## Calculated density, effective electron mass and mean nearest-neighbour distance for crystals that contain oxygen

The table below lists the density, effective electron mass and mean nearest-neighbour distance of 14 crystals that contain oxygen, all calculated with rSCAN in VASP.

| crystal | density (g/cm³) | electron mass (mₑ) | mean nearest-neighbour distance (Å) |
|---|---|---|---|
| SiO2 (I-42d) | 2.236 | 0.55 | 1.610 |
| SnSiO4 (C2) | 3.313 | 0.61 | 1.746 |
| YHO2 (Pnma) | 4.237 | 0.51 | 1.483 |
| NaLaTi2O6 (Fm-3m) | 5.041 | 0.61 | 2.099 |
| Mg2In2CdSiO8 (Cm) | 5.449 | 0.30 | 1.924 |
| Si2GeSnO8 (Immm) | 5.646 | 0.33 | 1.818 |
| MgZnTe2O8 (P2) | 5.954 | 0.32 | 1.913 |
| TaAlGe2O6 (P4/mmm) | 6.526 | 0.27 | 2.009 |
| LiBiO3 (R-3) | 7.057 | 0.38 | 2.097 |
| MgZnW2O8 (P2) | 7.440 | 1.73 | 1.873 |
| BaSrHf2O6 (Fm-3m) | 7.988 | 0.48 | 2.236 |
| Tl3AsO3 (R3m) | 8.308 | 0.63 | 2.127 |
| ZrHfO4 (R-3m) | 8.572 | 1.11 | 2.179 |
| TaPb2BiO6 (Amm2) | 8.956 | 0.55 | 2.070 |

In most rows, the mean nearest-neighbour distance is larger when the density is higher. This is a tendency rather than a strict rule. Compare MgZnW2O8 and NaLaTi2O6. MgZnW2O8 has the higher density, 7.440 g/cm³ against 5.041 g/cm³. But its mean nearest-neighbour distance, 1.873 Å, is smaller than the 2.099 Å of NaLaTi2O6.

If we sort by density, TaPb2BiO6 comes out on top with 8.956 g/cm³ and SiO2 ends up last with 2.236 g/cm³. The mean density is 4.161 g/cm³ for the 4 crystals that contain silicon and 7.008 g/cm³ for those that do not.